# Calculated lattice parameter a and formation energy of crystals of space group P-43m

Below are 8 crystals of space group P-43m. The lattice parameter a and formation energy shown for them are optB88-vdW results from CP2K.

| crystal | a (Å) | formation energy (eV/atom) |
|---|---|---|
| SiSn3C4 | 4.92 | 0.6588 |
| Si4Ge3C | 5.30 | 0.2224 |
| Si4GeC3 | 4.69 | 0.1917 |
| SiGe4Sn3 | 6.10 | 0.0768 |
| Si7Ge | 5.50 | 0.0131 |
| Pt4Si3Ge5 | 6.04 | -0.2355 |
| Na2Cd3Te4 | 6.84 | -0.5713 |
| Zn4TeS3 | 5.65 | -0.8268 |

Now compare the formation energy with the lattice parameter a. Crystals whose formation energy is higher mostly have a smaller lattice parameter a. This is a tendency, not a strict rule. Compare SiGe4Sn3 with Zn4TeS3. The formation energy is 0.0768 eV/atom for SiGe4Sn3 and -0.8268 eV/atom for Zn4TeS3. The lattice parameter a is 6.10 Å for SiGe4Sn3 and 5.65 Å for Zn4TeS3. So here the trend breaks, since the lattice parameter a of SiGe4Sn3 is larger. In the table, SiSn3C4 has the highest formation energy. That value is 0.6588 eV/atom. At the other end sits Zn4TeS3, with -0.8268 eV/atom. 3 of the crystals contain carbon. Their average formation energy comes to 0.3576 eV/atom. The other crystals average -0.3087 eV/atom.